# Calculated density, net spin moment per atom, mean nearest-neighbour distance and band gap for crystals of space group Pnma

VASP calculations with r2SCAN gave the density, net spin moment per atom, mean nearest-neighbour distance and band gap of the 8 crystals of space group Pnma set out in the table.

| crystal | density (g/cm³) | net moment per atom (μB) | mean nearest-neighbour distance (Å) | band gap (eV) |
|---|---|---|---|---|
| VPtSi | 10.759 | 0.35 | 2.41 | 0.000 |
| Fe3C | 7.735 | 1.74 | 2.02 | 0.000 |
| Fe3B | 7.442 | 1.79 | 2.10 | 0.000 |
| MnCoSi | 6.547 | 1.32 | 2.34 | 0.000 |
| FeP | 6.358 | 0.00 | 2.22 | 0.000 |
| AlCo | 5.995 | 0.44 | 2.45 | 0.000 |
| MnSeO3 | 4.909 | 1.00 | 1.82 | 2.288 |
| LiV2O5 | 3.349 | 0.12 | 1.73 | 0.725 |

Of the crystals listed, VPtSi has the highest density, at 10.759 g/cm³, whilst LiV2O5 has the lowest, at 3.349 g/cm³. By and large, the band gap falls as the density rises. Crystals whose density is higher tend to have a band gap that is smaller. MnSeO3 goes against this: its density is higher than that of LiV2O5 (4.909 g/cm³ against 3.349 g/cm³), yet its band gap is larger (2.288 eV against 0.725 eV).